# Computed Poisson's ratio and Young's modulus of selected crystals of 5 elements

The Poisson's ratio and Young's modulus of 20 crystals of 5 elements are given in the table below. None of these values is measured: each was calculated with Stillinger-Weber in LAMMPS.

| crystal | Poisson's ratio | Young's modulus (GPa) |
|---|---|---|
| ZnCd3TeSe2S (Pm) | 0.276 | 79 |
| ZnCd2HgSe2S2 (R3m) | 0.278 | 84 |
| ZnCd2HgSe2S2 (P3m1) | 0.278 | 84 |
| Zn6Cd6TeSe2S9 (P31m) | 0.282 | 96 |
| Zn2Cd2TeSeS2 (Amm2) | 0.289 | 86 |
| Zn4Cd6Te3SeS6 (P1) | 0.294 | 82 |
| Zn2Cd3Te2Se2S (Cm) | 0.300 | 69 |
| Zn2Cd4Te4SeS (C2) | 0.302 | 61 |
| Zn4CdTe2Se2S (Cm) | 0.306 | 84 |
| Zn3Cd3Te4SeS (P1) | 0.307 | 67 |
| Zn3Cd3Te4SeS (Pm) | 0.307 | 66 |
| Cd2Hg2Te2SeS (Pmm2) | 0.317 | 54 |
| Zn3CdTe2SeS (P3m1) | 0.318 | 81 |
| Zn7CdTe4Se2S2 (Pm) | 0.320 | 85 |
| Cd4Hg4Te6SeS (Pmm2) | 0.322 | 48 |
| ZnCdHg4Te3Se3 (Cm) | 0.331 | 51 |
| ZnCdHg3Te4Se (Cm) | 0.332 | 47 |
| CdHg5Te2Se2S2 (C2) | 0.336 | 50 |
| Zn4Hg2Te4SeS (C2) | 0.339 | 56 |
| ZnHg3TeSe2S (Pm) | 0.342 | 54 |

Of the crystals in the table, ZnHg3TeSe2S has the highest Poisson's ratio (0.342) and ZnCd3TeSe2S has the lowest Poisson's ratio (0.276). In most cases a higher Poisson's ratio goes with a lower Young's modulus. Zn7CdTe4Se2S2 goes against this. Its Poisson's ratio is higher than that of Zn2Cd3Te2Se2S (0.320 against 0.300), yet its Young's modulus is higher (85 GPa against 69 GPa). Another case that does not fit is Zn3CdTe2SeS against Zn2Cd4Te4SeS. Although Zn3CdTe2SeS has the higher Poisson's ratio, at 0.318 rather than 0.302, its Young's modulus of 81 GPa is higher than the 61 GPa calculated for Zn2Cd4Te4SeS. For the 9 crystals that contain mercury, the average Poisson's ratio comes to 0.319, against 0.300 for the remaining crystals. With nearly equal Poisson's ratio, 0.320 for Zn7CdTe4Se2S2 and 0.322 for Cd4Hg4Te6SeS, the two crystals still have a clearly different Young's modulus, 85 GPa and 48 GPa.